Calculated band gaps for crystals that contain bismuth

The table holds calculated band gaps. It covers 12 crystals that contain bismuth. The calculations used HSE06@PBE in GPAW. Structures: relaxed first with PBEsol, a separate method. The mean atomic mass is not a calculated result. It follows from the formula.

\begin{tabular}{lrr}
\hline
crystal & mean atomic mass (u) & band gap (eV) \\
\hline
LiBiF6 (R-3) & 41.2 & 5.059 \\
LuAl2BiO6 (P4/mmm) & 53.4 & 4.014 \\
YCd2BiBr2O4 (Pm) & 74.7 & 3.937 \\
LuGa2BiO6 (P4/mmm) & 61.9 & 3.572 \\
KZr2BiO6 (P4/mmm) & 52.7 & 3.555 \\
WBi2O6 (Aea2) & 77.5 & 3.375 \\
KSn2BiO6 (Amm2) & 58.1 & 3.026 \\
AlBiO3 (P4mm) & 56.8 & 3.014 \\
TlBiBr4 (Cmmm) & 122.2 & 1.838 \\
LiBiO3 (R-3c) & 52.8 & 1.695 \\
Sr2Ca2Bi2O (Imm2) & 98.5 & 1.494 \\
Li5BiO (F-43m) & 37.1 & 0.724 \\
\hline
\end{tabular}

The largest band gap belongs to LiBiF6, at 5.059 eV. The smallest band gap belongs to Li5BiO, at 0.724 eV. Sorting by mean atomic mass gives no clear order in the band gap.